Comparing density of states near the Fermi level, net spin moment per atom and degree of spin polarisation near the Fermi level in crystals of four elements

Using GPAW with LDA, the density of states near the Fermi level, net spin moment per atom and degree of spin polarisation near the Fermi level were calculated for 13 crystals of four elements. The table below shows what came out. The mean atomic mass is given for reference. It follows from the formula and is not something the calculations produce.

| crystal | DOS within 0.2 eV of the Fermi level (states/eV per atom) | mean atomic mass (u) | net moment per atom (μB) | degree of spin polarisation (%) |
|---|---|---|---|---|
| FeCoNi4Pt2 (Pmmm) | 1.293 | 92 | 0.985 | 62.0 |
| HfTiNbO6 (P3m1) | 0.471 | 46 | 0.109 | 79.5 |
| MnZn3Be3Co (P-4m2) | 0.498 | 42 | 0.201 | 12.5 |
| FeCoRuSi (F-43m) | 0.636 | 61 | 1.083 | 44.8 |
| Mn2Al2GePb (P4mm) | 0.719 | 74 | 0.517 | 67.3 |
| Mn2NiAuO4 (Pmmm) | 0.498 | 54 | 1.095 | 17.9 |
| NbCoNiIr (Pmmm) | 0.791 | 101 | 0.091 | 20.5 |
| VCu2BrN2 (P-6m2) | 0.832 | 48 | 0.053 | 2.7 |
| ScFe2BiO6 (R3) | 0.515 | 46 | 0.599 | 87.5 |
| SrCaVO4 (I4mm) | 0.325 | 35 | 0.113 | 71.8 |
| La2AlRuSe6 (P4/mmm) | 0.598 | 88 | 0.138 | 39.3 |
| Mn6ZnAgN2 (P4/mmm) | 0.948 | 53 | 0.887 | 15.6 |
| TaMnAlRu (F-43m) | 0.884 | 91 | 0.204 | 54.8 |

The crystal with the highest density of states near the Fermi level is FeCoNi4Pt2 (1.293 states/eV per atom), and the one with the lowest density of states near the Fermi level is SrCaVO4 (0.325 states/eV per atom). As a rule, crystals with a higher density of states near the Fermi level also have a higher mean atomic mass, though the rule does not hold in every case. One exception is given by VCu2BrN2 and La2AlRuSe6, with values of density of states near the Fermi level of 0.832 states/eV per atom and 0.598 states/eV per atom and values of mean atomic mass of 48 u and 88 u. Here the crystal with the higher density of states near the Fermi level, VCu2BrN2, has the lower mean atomic mass. Let us look at one more case that does not follow the pattern. For Mn6ZnAgN2 the density of states near the Fermi level is 0.948 states/eV per atom and for Mn2Al2GePb it is 0.719 states/eV per atom, so Mn6ZnAgN2 has the higher density of states near the Fermi level. Even so, its mean atomic mass of 53 u is lower than the value of 74 u for Mn2Al2GePb. If we pick out the 4 crystals that contain oxygen, their mean density of states near the Fermi level comes to 0.452 states/eV per atom. The others have a mean density of states near the Fermi level of 0.800 states/eV per atom.